# Crystals of space group P4/nmm: static permittivity and elastic constant C33

Listed: static permittivity and elastic constant C33 of 8 crystals of space group P4/nmm. All values were calculated with PBEsol in VASP 6.6.1.

| crystal | static relative permittivity | C33 (GPa) |
|---|---|---|
| CsKS | 11 | 32.7 |
| BaIF | 10 | 34.9 |
| Na2GaH4ClO4 | 6 | 48.1 |
| BaClF | 9 | 68.1 |
| YClO | 17 | 94.9 |
| LaClO | 15 | 101.8 |
| NbAsO5 | 15 | 125.6 |
| NbNO5 | 38 | 186.0 |

NbNO5 has the highest elastic constant C33 (186.0 GPa) and CsKS the lowest elastic constant C33 (32.7 GPa). A tendency is seen for the static permittivity to be higher in crystals whose elastic constant C33 is higher. Against the tendency, the static permittivity of Na2GaH4ClO4 is lower than that of CsKS (6 against 11), although Na2GaH4ClO4 has the higher elastic constant C33 (48.1 GPa against 32.7 GPa). The 5 crystals that contain oxygen have a mean elastic constant C33 of 111.3 GPa, the others one of 45.2 GPa.